Exercise on crystals that contain oxygen: formation energy and band gap

Using SIESTA at the PBE level, we computed the formation energy and band gap of 10 crystals that contain oxygen. The table collects these results.

| crystal | formation energy (eV/atom) | band gap (eV) |
|---|---|---|
| Zr6CO (P312) | -0.956 | 0.000 |
| LuTaO4 (C2) | -3.214 | 2.914 |
| NbVO4 (Pbcn) | -2.577 | 0.000 |
| Cr2MoO9 (P4/mmm) | -1.490 | 0.000 |
| CuSiO3 (Pmn2_1) | -1.524 | 0.000 |
| Ba2YZn4O8 (Cmmm) | -2.035 | 0.000 |
| RbSrLaWO6 (F-43m) | -2.671 | 2.433 |
| LuYAl2O6 (P-3m1) | -3.342 | 3.502 |
| Zn2CdCuO4 (Pm) | -1.031 | 0.000 |
| Ti2Pb3O7 (I4/mmm) | -2.153 | 1.570 |

- The formation energy ranges from -3.342 eV/atom for LuYAl2O6 to -0.956 eV/atom for Zr6CO.
- Crystals with a higher formation energy mostly have a smaller band gap, although this is a tendency rather than a strict rule.
- Compare Ti2Pb3O7 with NbVO4. Although Ti2Pb3O7 has the higher formation energy of the two (-2.153 eV/atom against -2.577 eV/atom), its band gap of 1.570 eV is larger than the 0.000 eV of NbVO4.